### Films with (11-20) faces and their electron affinity, ionisation energy and minimum direct gap

The table below lists electron affinity, ionisation energy and minimum direct gap for 12 films with (11-20) faces. All values were calculated with PBE0@PBE in GPAW 26.7.0. The structures were not relaxed with the method used here. That step was done with PBEsol.

\begin{tabular}{lrrrrr}
\hline
crystal & crystal structure & film & electron affinity (eV) & ionisation energy (eV) & minimum direct gap (eV) \\
\hline
K4ZnAs2(11-20) & R-3m & 5.7 Å & 1.180 & 2.914 & 1.73 \\
Sr2SO(11-20) & R-3m & 5.9 Å & 1.712 & 5.059 & 3.35 \\
Al2SbAs(11-20) & P3m1 & 6.3 Å & 4.020 & 5.791 & 2.14 \\
Mg2PCl(11-20) & P-6m2 & 9.0 Å & 2.566 & 5.917 & 3.37 \\
GaInN2(11-20) & – & 8 Å, In at the surface & 4.129 & 6.503 & 2.37 \\
AlGa2N3(11-20) & P3m1 & 4.7 Å & 3.425 & 6.723 & 3.38 \\
GaAl3N4(11-20) & P3m1 & 7.8 Å & 2.537 & 6.931 & 4.39 \\
RbKCl2(11-20) & R-3m & 6.8 Å & 0.930 & 6.998 & 6.07 \\
AlInS3(11-20) & R3c & 9.4 Å & 4.121 & 7.233 & 3.11 \\
MgZnO2(11-20) & R3m & 9.7 Å & 3.016 & 7.420 & 4.49 \\
LiAlO2(11-20) & R-3m & 5.6 Å & 1.741 & 7.620 & 5.88 \\
LiNbO3(11-20) & R3c & 10.3 Å & 2.768 & 8.522 & 5.75 \\
\hline
\end{tabular}

The largest minimum direct gap belongs to RbKCl2(11-20), with 6.07 eV. The smallest belongs to K4ZnAs2(11-20), with 1.73 eV. Crystals with a larger minimum direct gap mostly have a higher ionisation energy as well. It is a tendency, not a strict rule. AlGa2N3(11-20) and AlInS3(11-20) go against this. AlGa2N3(11-20) has the larger minimum direct gap, 3.38 eV against 3.11 eV. Yet its ionisation energy is lower, 6.723 eV against 7.233 eV. Likewise, Sr2SO(11-20) and GaInN2(11-20) do not follow it. For minimum direct gap, Sr2SO(11-20) comes out at 3.35 eV and GaInN2(11-20) at 2.37 eV, so Sr2SO(11-20) has the larger minimum direct gap. For ionisation energy, Sr2SO(11-20) gives 5.059 eV and GaInN2(11-20) gives 6.503 eV, so the ionisation energy of Sr2SO(11-20) is lower. Averaged over the 4 crystals that contain oxygen, the minimum direct gap is 4.87 eV. For the rest it is 3.32 eV.